Using VASP at the PBE level, we obtain the elastic constant C44 and mean nearest-neighbour distance for 13 crystals that contain oxygen. The table below summarizes them.

```
crystal               C44 (GPa)  mean nearest-neighbour distance (Å)
SnO (rock salt)           17.99                               2.5592
CeO2 (fluorite)           49.41                               2.3658
CdO (P6_3mc)              16.51                               2.2307
Sr2ZrNbO6 (P4/mmm)        64.09                               2.2100
Ba2ZrTiO6 (P4mm)          86.26                               2.1963
BaSr2TiSn2O9 (P-3m1)      88.80                               2.1791
Na2NbSbO6 (Fm-3m)         78.15                               2.1431
Ca2ZrTiO6 (P4/mmm)        75.13                               2.1262
NiO (rock salt)           58.44                               2.1065
TiSnPb2O6 (P4mm)          17.27                               2.0655
BaCaTi2O6 (P4mm)          42.26                               2.0321
Ga2Ge2O7 (Fd-3m)          14.35                               1.9353
LaNO4 (I4_1/amd)          36.34                               1.5720
```

BaSr2TiSn2O9 shows the highest elastic constant C44 in the table (88.80 GPa), while Ga2Ge2O7 shows the lowest (14.35 GPa). The data reveal no systematic link between the elastic constant C44 and the mean nearest-neighbour distance. For the 3 crystals that contain zirconium, the elastic constant C44 averages 75.16 GPa. The remaining crystals average 41.95 GPa.

Whether every crystal considered here can be made lies beyond what such calculations show. A few exist only on paper.